## Table of effective electron mass and ionisation energy for single layers

Listed are 8 single layers with their effective electron mass and ionisation energy, all calculated with r2SCAN as implemented in GPAW. All crystal structures are those relaxed with PBEsol before the present runs.

| crystal | electron mass (mₑ) | ionisation energy (eV) |
|---|---|---|
| ZnPbCl6 | 1.7 | 8.33 |
| ZnSiCl6 | 2.6 | 7.87 |
| NaBiCl4 | 0.6 | 7.76 |
| LiBiCl4 | 0.5 | 7.67 |
| AgBiCl4 | 0.6 | 6.46 |
| HgSbSe2S | 0.2 | 6.04 |
| HfSeS | 0.4 | 6.01 |
| GeSb2Te4 | 0.1 | 4.92 |

A higher ionisation energy generally goes with a larger effective electron mass across these crystals. Compare ZnPbCl6 with ZnSiCl6: the ionisation energy is 8.33 eV against 7.87 eV, while the effective electron mass is 1.7 mₑ against 2.6 mₑ, so the effective electron mass of ZnPbCl6 is smaller despite its higher ionisation energy. The ionisation energies span 4.92 eV (GeSb2Te4) to 8.33 eV (ZnPbCl6).